## Crystals of 5 elements and their minimum direct gap and effective electron mass

For 7 crystals of 5 elements, we calculated the minimum direct gap and effective electron mass with PBEsol, running GPAW 26.7.0. Here is what came out. The crystal structures were relaxed beforehand with r2SCAN. We did not calculate the mean atomic mass. It is simply worked out from the formula.

```
crystal,minimum direct gap (eV),mean atomic mass (u),electron mass (mₑ)
ZnCu2SiSeS3 (Cm),0.943,49.46,0.2
Mg2Cd2Te2SeS (Pmm2),1.041,79.96,0.1
MgAg2HgAs2S6 (P1),1.456,65.24,0.5
CaCu2SiSeS3 (Cm),1.681,46.30,0.2
Mg3ZnSi2Sn2O12 (P1),2.413,31.19,0.4
ScInSiGeO7 (P1),3.229,33.86,0.4
Mg3Ti2ZnSi2O12 (P1),3.476,24.11,3.5
```

As a rough rule here, the larger the minimum direct gap, the larger the effective electron mass. The trend does not hold for Mg3ZnSi2Sn2O12 compared with MgAg2HgAs2S6. With 2.413 eV against 1.456 eV, Mg3ZnSi2Sn2O12 has the larger minimum direct gap, but its effective electron mass of 0.4 mₑ is smaller than that of MgAg2HgAs2S6, which is 0.5 mₑ.